The table lists density, elastic constant C33 and bulk modulus for 18 crystals of two elements, calculated at the PET-OMat-S level with UPET 0.3.1.

| crystal | density (g/cm³) | C33 (GPa) | bulk modulus (GPa) |
|---|---|---|---|
| Al3Co2 (R-3m) | 5.0 | 276.75 | 125.82 |
| Cu4Ag3 (I4/mmm) | 9.5 | 119.89 | 110.81 |
| MnFe2 (P-3m1) | 8.3 | 326.76 | 188.14 |
| Si11Ge (R3) | 2.6 | 189.27 | 85.07 |
| Fe4Pt (I4/mmm) | 11.0 | 203.15 | 168.78 |
| GeSe2 (I-42d) | 4.3 | 25.85 | 13.97 |
| HfSe2 (I-42d) | 5.3 | 16.88 | 7.30 |
| SiSn (wurtzite) | 4.4 | 125.47 | 52.69 |
| La2Sn (P6_3/mmc) | 6.8 | 88.24 | 46.04 |
| MgH2 (rutile) | 1.4 | 129.42 | 49.66 |
| AlNi (R-3m) | 5.7 | 314.64 | 135.54 |
| AgRu3 (I4/mmm) | 11.7 | 340.94 | 240.09 |
| MgPb3 (P-6m2) | 9.0 | 55.32 | 40.15 |
| PtPb2 (I4/mcm) | 13.8 | 87.18 | 64.10 |
| HgS (P6_3mc) | 7.2 | 82.54 | 47.75 |
| Ge7Pb (P3m1) | 5.7 | 99.75 | 47.70 |
| La2Pb (P6_3/mmc) | 8.1 | 87.34 | 44.87 |
| CoRu4 (R-3m) | 11.6 | 523.24 | 254.85 |

The bulk modulus ranges from 7.30 GPa for HfSe2 to 254.85 GPa for CoRu4. Elastic constant C33 and bulk modulus tend to increase together across the table. One departure: Ge7Pb exceeds PtPb2 in elastic constant C33 (99.75 GPa against 87.18 GPa), while its bulk modulus of 47.70 GPa is lower than the 64.10 GPa of PtPb2.